Worked example with crystals of the Cu3Au type: Fermi velocity, degree of spin polarisation near the Fermi level and net spin moment per atom

Below you will find 6 crystals of the Cu3Au type. Their Fermi velocity, degree of spin polarisation near the Fermi level and net spin moment per atom were calculated with PW91, and SIESTA was the program used. One detail to keep in mind is that the crystal structures were relaxed with PBEsol before these calculations were made. The mean atomic mass in the table is not a calculated result. It follows directly from the chemical formula.

| crystal | mean Fermi velocity (×10⁵ m/s) | degree of spin polarisation (%) | mean atomic mass (u) | net moment per atom (μB) |
|---|---|---|---|---|
| GaNi3 | 2.48 | 48.04 | 61.45 | 0.2 |
| AlNi3 | 2.49 | 47.39 | 50.77 | 0.2 |
| MnNi3 | 2.51 | 5.92 | 57.75 | 1.2 |
| Fe3Pt | 3.09 | 59.54 | 90.65 | 2.1 |
| FePd3 | 3.33 | 43.36 | 93.78 | 1.1 |
| MnPt3 | 4.32 | 21.73 | 160.04 | 1.1 |

- One trend stands out: when the Fermi velocity is higher, the mean atomic mass is in most cases higher too.
- Not every pair follows it. Compare AlNi3 and GaNi3: the Fermi velocity of AlNi3 is 2.49 ×10⁵ m/s, that of GaNi3 is 2.48 ×10⁵ m/s, but for the mean atomic mass we find 50.77 u for AlNi3 and 61.45 u for GaNi3, so the mean atomic mass of AlNi3 is lower.
- The highest Fermi velocity belongs to MnPt3, at 4.32 ×10⁵ m/s. At the other end sits GaNi3, whose Fermi velocity of 2.48 ×10⁵ m/s is the lowest in the table.
- On average, the Fermi velocity is 2.49 ×10⁵ m/s for the 3 crystals that contain nickel and 3.58 ×10⁵ m/s for the remaining ones.